Formation energy, density of states near the Fermi level and Fermi velocity of crystals of space group P4/mmm that contain tungsten

Calculations with LDA in SIESTA supplied the formation energy, density of states near the Fermi level and Fermi velocity shown for the 8 crystals of space group P4/mmm that contain tungsten in this table.

```
crystal  formation energy (eV/atom)  DOS within 0.2 eV of the Fermi level (states/eV per atom)  mean Fermi velocity (×10⁵ m/s)
V3W                           −0.04                                                      1.352                           4.078
TiTaW2                        −0.04                                                      1.159                           5.060
NiW                            0.04                                                      0.868                           4.379
Ta2CuW                         0.04                                                      0.816                           3.426
PtW                           −0.22                                                      0.707                           4.878
RhW                           −0.20                                                      0.462                           7.809
IrW                           −0.31                                                      0.425                           8.200
TaW2Mo                        −0.09                                                      0.377                           8.168
```

There is a broad tendency for the formation energy to move opposite to the Fermi velocity, so that a higher Fermi velocity mostly comes with a lower formation energy. Compare TaW2Mo with PtW. The former has the higher Fermi velocity, 8.168 ×10⁵ m/s against 4.878 ×10⁵ m/s, but its formation energy is higher, −0.09 eV/atom against −0.22 eV/atom. A mean formation energy of −0.03 eV/atom is found for the 3 crystals that contain tantalum, compared with −0.15 eV/atom for all other entries.